**Computed ionisation energy, electron affinity, surface energy and minimum direct gap of films with (110) faces**

The table lists the ionisation energy, electron affinity, surface energy and minimum direct gap of 12 films with (110) faces, calculated with r2SCAN+D4 in the unnamed plane-wave code.

```
crystal	crystal structure	film	ionisation energy (eV)	electron affinity (eV)	surface energy (J/m²)	minimum direct gap (eV)
MgO(110)	rock salt	10.5 Å	4.812	2.11	2.6	2.697
MgF2(110)	rutile	13.1 Å	9.374	2.41	0.9	7.008
ThSiO4(110)	I4_1/amd	10.1 Å	7.265	2.52	1.4	4.745
ZnTe(110)	zinc blende	10.9 Å	5.394	3.20	0.4	2.237
BeTe(110)	zinc blende	9.9 Å	5.515	3.53	0.6	2.682
CdTe(110)	zinc blende	9.4 Å	5.550	3.67	0.3	1.875
AgGaS2(110)	I-42d	6.1 Å	6.167	3.79	0.6	2.373
GaSb(110)	zinc blende	11.0 Å	4.685	3.99	0.7	1.089
CdSiBi2(110)	I-42d	11.5 Å	4.408	4.14	0.4	0.493
Cu2SiS3(110)	Cmc2_1	5.4 Å	5.502	4.55	0.5	1.309
BP(110)	zinc blende	8.0 Å	5.875	5.09	2.3	1.406
Ag2O3(110)	Fdd2	16.2 Å	6.338	6.07	1.8	0.270
```

MgF2(110) has the largest minimum direct gap in the table, 7.008 eV, and Ag2O3(110) the smallest, 0.270 eV. A larger electron affinity tends to go with a smaller minimum direct gap. Compare BP(110) with GaSb(110): BP(110) has the larger electron affinity (5.09 eV versus 3.99 eV) but the larger minimum direct gap (1.406 eV versus 1.089 eV).